Calculated formation energy and mean nearest-neighbour distance of crystals that contain phosphorus

Below are 7 crystals that contain phosphorus. Their formation energy and mean nearest-neighbour distance were computed at the PBEsol level with the unnamed plane-wave code.

\begin{tabular}{lrr}
\hline
crystal & formation energy (eV/atom) & mean nearest-neighbour distance (Å) \\
\hline
In5SbAs3P (R3m) & -0.146 & 2.626 \\
ZnSnP2 (I-42d) & -0.190 & 2.400 \\
Zr3Si3P8 (P-6) & -0.243 & 2.357 \\
B6SbP5 (P31m) & -0.258 & 1.978 \\
AlGa3In2P6 (P3m1) & -0.338 & 2.383 \\
AlP (rock salt) & -0.372 & 2.517 \\
Ac4AsPH4Br2 (C2/m) & -1.284 & 2.688 \\
\hline
\end{tabular}

The highest formation energy in the table belongs to In5SbAs3P, at -0.146 eV/atom. The lowest belongs to Ac4AsPH4Br2, at -1.284 eV/atom. Now we compare the mean nearest-neighbour distance with the formation energy. In this table, no clear relation between them can be seen.